Calculated density of states near the Fermi level, outward shift of the neighbours and maximum shift of a host atom of point defects in crystals that contain zirconium

Each of the 9 point defects in crystals that contain zirconium below appears with its density of states near the Fermi level, outward shift of the neighbours and maximum shift of a host atom, computed with r2SCAN in the unnamed code.

```
crystal     crystal structure                                     defect  DOS within 0.4 eV of the Fermi level (states/eV per atom)  mean outward shift of neighbours (Å)  max. shift of a host atom (Å)
Zr4C3N                  Pm-3m          C-on-N antisite, cell of 32 atoms                                                      0.184                                 −0.01                          0.010
Zr3HfNb2N6              P-6m2        Zr-on-Hf antisite, cell of 48 atoms                                                      0.342                                  0.02                          0.019
Zr2NbMoN4                Pmm2        Zr-on-Nb antisite, cell of 32 atoms                                                      0.370                                  0.03                          0.042
Zr5HfN6                  P2/m  N vacancy (site 2 of 4), cell of 23 atoms                                                      0.323                                  0.04                          0.044
Zr2Hf4C3N3                 Cm  N vacancy (site 3 of 3), cell of 23 atoms                                                      0.226                                  0.04                          0.046
ZrRu                CsCl type        Zr-on-Ru antisite, cell of 32 atoms                                                      0.455                                  0.06                          0.056
ZrTa2C3                 P-3m1               Zr vacancy, cell of 23 atoms                                                      0.238                                  0.06                          0.088
ZrTi2C3                 P-3m1               Zr vacancy, cell of 23 atoms                                                      0.279                                  0.08                          0.082
Zr3Hf2N5                 C2/m               Hf vacancy, cell of 29 atoms                                                      0.236                                  0.13                          0.144
```

Crystals with a larger maximum shift of a host atom mostly have a larger outward shift of the neighbours as well. Compared with the Zr vacancy in ZrTi2C3, the Zr vacancy in ZrTa2C3 has the larger maximum shift of a host atom (0.088 Å against 0.082 Å), but its outward shift of the neighbours, 0.06 Å, is smaller than the 0.08 Å of the Zr vacancy in ZrTi2C3. Of all entries, the Hf vacancy in Zr3Hf2N5 has the largest maximum shift of a host atom (0.144 Å) and the C-on-N antisite in Zr4C3N the smallest (0.010 Å).